The table lists the density of states near the Fermi level, work function and maximum atomic spin moment of 12 single layers, as calculated with PBEsol in the unnamed plane-wave code.

```
crystal	DOS within 0.2 eV of the Fermi level (states/eV per atom)	work function (eV)	max. spin moment of an atom (μB)
CoPd5Br2	1.200	5.0	2.344
CoPd5I2	1.193	4.3	2.352
CoPd5Cl2	1.177	5.4	2.344
VBrO	0.783	4.9	1.469
FeBrCl	0.772	5.2	3.425
FeCl2	0.715	5.4	3.441
ZrTiVS6	0.497	5.7	0.483
HfVS4	0.469	5.8	0.885
Hf2TiMoS8	0.456	5.8	0.349
CrNiS2Br2	0.440	5.6	2.503
MnCrS2Br2	0.429	5.2	3.417
FeNiO4	0.355	7.2	1.697
```

The density of states near the Fermi level is mostly lower where the work function is larger. This tendency is not followed by ZrTiVS6 and MnCrS2Br2. Although ZrTiVS6 has the larger work function (5.7 eV against 5.2 eV), its density of states near the Fermi level is higher (0.497 states/eV per atom against 0.429 states/eV per atom). Among the crystals listed, CoPd5Br2 has the highest density of states near the Fermi level, at 1.200 states/eV per atom, and FeNiO4 the lowest, at 0.355 states/eV per atom.